This file holds outward shift of the neighbours, defect formation energy and maximum shift of a host atom for 9 cadmium vacancies. The values come from MACE-MPA-0 calculations run in MACE.

| crystal | crystal structure | defect | mean outward shift of neighbours (Å) | defect formation energy (eV) | max. shift of a host atom (Å) |
|---|---|---|---|---|---|
| ZnCdSiO4 | I2_12_12_1 | Cd vacancy, cell of 27 atoms | 0.032 | 4.8 | 0.141 |
| ZnCd3O4 | P-43m | Cd vacancy, cell of 31 atoms | 0.199 | 4.1 | 0.202 |
| Cd5SeS4 | R3m | Cd vacancy (site 4 of 5), cell of 29 atoms | −0.134 | 2.9 | 0.208 |
| Cd5Se2S3 | R3m | Cd vacancy (site 5 of 5), cell of 29 atoms | −0.113 | 2.9 | 0.193 |
| Cd4SeS3 | P3m1 | Cd vacancy (site 1 of 4), cell of 31 atoms | −0.135 | 2.7 | 0.205 |
| CdS | I-4m2 | Cd vacancy, +2% biaxial strain in the (001) plane, cell of 31 atoms | −0.145 | 2.6 | 0.146 |
| In2CdSe4 | P-42m | Cd vacancy, cell of 27 atoms | −0.589 | 2.6 | 0.833 |
| CdCu2SnS4 | I-42m | Cd vacancy, cell of 31 atoms | −0.135 | 1.8 | 0.135 |
| CdTe | I-4m2 | Cd vacancy, +0.75% biaxial strain in the (001) plane, cell of 31 atoms | −0.209 | 0.3 | 0.211 |

Crystals with a larger outward shift of the neighbours mostly have a higher defect formation energy as well. There are exceptions. One exception is the Cd vacancy in CdCu2SnS4. It has a larger outward shift of the neighbours than the Cd vacancy in CdS (−0.135 Å against −0.145 Å), but its defect formation energy is lower (1.8 eV against 2.6 eV). The Cd vacancy in ZnCdSiO4 has the highest defect formation energy in the table, 4.8 eV. The Cd vacancy in CdTe has the lowest defect formation energy, 0.3 eV. Defect energies refer to neutral defects. Any atom added or removed comes from or goes to its pure element.